Using UPET with PET-OMAD-S, the distance to the site's neighbours, change in volume per atom and substitution energy were calculated for 15 phosphorus-doped crystals, and the results are collected below.

<table>
<tr><th>crystal</th><th>crystal structure</th><th>defect</th><th>mean distance to neighbours (Å)</th><th>change in volume (%)</th><th>substitution energy (eV)</th></tr>
<tr><td>ZnSnAs2</td><td>I-42d</td><td>P-doped, cell of 32 atoms</td><td>2.4552</td><td>-0.757</td><td>0.0</td></tr>
<tr><td>SiGe3</td><td>P6_3mc</td><td>P-doped, cell of 32 atoms</td><td>2.4315</td><td>0.118</td><td>0.4</td></tr>
<tr><td>Si3Ge2</td><td>Cm</td><td>P-doped, cell of 30 atoms</td><td>2.3630</td><td>-0.265</td><td>0.2</td></tr>
<tr><td>Mg2Zn3Te5</td><td>R3m</td><td>P-doped, cell of 40 atoms</td><td>2.4368</td><td>-1.602</td><td>1.2</td></tr>
<tr><td>Si2GeC</td><td>P3m1</td><td>P-doped, cell of 32 atoms</td><td>2.3007</td><td>4.654</td><td>-0.5</td></tr>
<tr><td>CdSnSb2</td><td>R3m</td><td>P-doped, cell of 28 atoms</td><td>2.6377</td><td>-2.066</td><td>0.3</td></tr>
<tr><td>Si5Ge</td><td>C2/m</td><td>P-doped, cell of 36 atoms</td><td>2.3534</td><td>-0.435</td><td>0.1</td></tr>
<tr><td>SiGe</td><td>Imm2</td><td>P-doped, −1% biaxial strain in the (001) plane, cell of 32 atoms</td><td>2.4014</td><td>-0.158</td><td>0.3</td></tr>
<tr><td>SiC</td><td>P6_3mc</td><td>P-doped, cell of 32 atoms</td><td>1.8365</td><td>-0.617</td><td>0.8</td></tr>
<tr><td>Si3As4</td><td>P-43m</td><td>P-doped, cell of 28 atoms</td><td>2.2854</td><td>-0.903</td><td>-0.2</td></tr>
<tr><td>ZrTi2C3</td><td>P-3m1</td><td>P-doped, cell of 24 atoms</td><td>2.3731</td><td>3.633</td><td>0.3</td></tr>
<tr><td>MoSi5C6</td><td>Cm</td><td>P-doped, cell of 36 atoms</td><td>2.2565</td><td>2.747</td><td>0.1</td></tr>
<tr><td>TaNbN2</td><td>Pmm2</td><td>P-doped, cell of 32 atoms</td><td>2.3496</td><td>3.207</td><td>2.8</td></tr>
<tr><td>Ge</td><td>P4_32_12</td><td>P-doped, cell of 24 atoms</td><td>2.4347</td><td>-0.871</td><td>0.1</td></tr>
<tr><td>Si4GeC</td><td>P3m1</td><td>P-doped, cell of 24 atoms</td><td>2.0339</td><td>-0.516</td><td>1.0</td></tr>
</table>

Of all entries, the substitution energy is highest for P-doped TaNbN2, at 2.8 eV, and lowest for P-doped Si2GeC, at -0.5 eV. Within this set, the change in volume per atom shows no consistent dependence on the substitution energy.